We report here the minimum direct gap and electron affinity of 11 films with (11-20) faces, as calculated at the PBE+D3(BJ) level in SIESTA.

```
crystal,crystal structure,film,minimum direct gap (eV),electron affinity (eV)
In2AsP(11-20),R3m,4.3 Å,1.908,3.4
Cd2SeS(11-20),P3m1,4.3 Å,2.450,3.7
AlInBiSb(11-20),R3m,4.6 Å,1.291,3.4
ZnSe(11-20),wurtzite,11.9 Å,2.093,3.7
RbLaCl4(11-20),R-3m,10.2 Å,3.847,2.7
ZnCdTe2(11-20),R3m,6.8 Å,1.765,3.4
CsRbH2(11-20),R-3m,11.0 Å,2.207,0.6
GaInSb2(11-20),P3m1,4.5 Å,1.354,3.5
HgCdTe2(11-20),R3m,6.9 Å,1.337,3.6
CdHgS2(11-20),P3m1,6.3 Å,1.830,4.1
Li3As(11-20),P6/mmm,9.0 Å,1.163,2.7
```

Within this set, the electron affinity does not vary with the minimum direct gap in any systematic way.